The following table holds calculated shear modulus, elastic constant C33 and elastic constant C13 for 16 crystals that contain mercury. We run all calculations with Stillinger-Weber in LAMMPS.

| crystal | structure | shear modulus (GPa) | C33 (GPa) | C13 (GPa) |
|---|---|---|---|---|
| Zn4HgS5 | I-4m2 | 21 | 102.2 | 62.9 |
| Hg7Se2S5 | I-4m2 | 22 | 85.2 | 51.8 |
| Zn3Hg2Se3S2 | R3m | 27 | 112.3 | 47.2 |
| Zn4Hg4TeSe3S4 | P3m1 | 28 | 112.5 | 47.1 |
| Hg5SeS4 | R3m | 23 | 101.7 | 46.1 |
| CdHg4S5 | R3m | 27 | 110.8 | 45.5 |
| Cd3Hg2SeS4 | I-4m2 | 32 | 95.7 | 43.3 |
| ZnHg3Te2S2 | P3m1 | 19 | 91.9 | 42.0 |
| Zn2HgTeSe2 | P3m1 | 23 | 89.9 | 40.0 |
| ZnCd2HgSe2S2 | R3m | 33 | 114.9 | 37.9 |
| Zn2CdHgSe4 | R3m | 26 | 91.3 | 36.6 |
| Hg5Te2Se3 | R3m | 16 | 74.4 | 34.0 |
| Hg2TeSe | R3m | 16 | 72.7 | 33.3 |
| Hg2TeSe | P3m1 | 16 | 72.7 | 33.3 |
| Cd2Hg2TeSe3 | P3m1 | 22 | 84.9 | 32.3 |
| Zn2CdHgTe4 | P3m1 | 19 | 71.5 | 31.9 |

Crystals with a higher shear modulus mostly have a higher elastic constant C33 as well. The tendency does not hold for Zn2CdHgSe4 and Zn4HgS5. With 26 GPa against 21 GPa, Zn2CdHgSe4 has the higher shear modulus, yet its elastic constant C33 (91.3 GPa) is lower than that of Zn4HgS5 (102.2 GPa). A mean shear modulus of 20 GPa holds for the 8 crystals that contain tellurium, against 26 GPa for the remaining ones.